Using r2SCAN in GPAW 26.7.0, effective hole mass and band gap were calculated for 8 crystals that contain arsenic, and the table gives the results. The crystal structures were relaxed beforehand with another method, PBE.

| crystal | hole mass (mₑ) | band gap (eV) |
|---|---|---|
| Al2AsP (R3m) | 0.301 | 1.8 |
| Al7InAs3P5 (Cm) | 0.331 | 1.8 |
| Ga7InAs3P5 (Cm) | 0.180 | 1.3 |
| Al6AsP5 (P31m) | 0.427 | 2.3 |
| Al2GaSbAs2 (I-4m2) | 0.178 | 1.2 |
| PbSbAsO6 (P312) | 0.662 | 2.4 |
| AlGa2As2P (I-4m2) | 0.193 | 1.6 |
| Al2GaAsP2 (Cm) | 0.338 | 1.9 |

A tendency is clear: where the band gap is larger, the effective hole mass is mostly larger too. A mean effective hole mass of 0.222 mₑ belongs to the 4 crystals that contain gallium. For the remaining crystals it is 0.430 mₑ. With 0.662 mₑ, PbSbAsO6 has the largest effective hole mass in the table, while Al2GaSbAs2 has the smallest, 0.178 mₑ.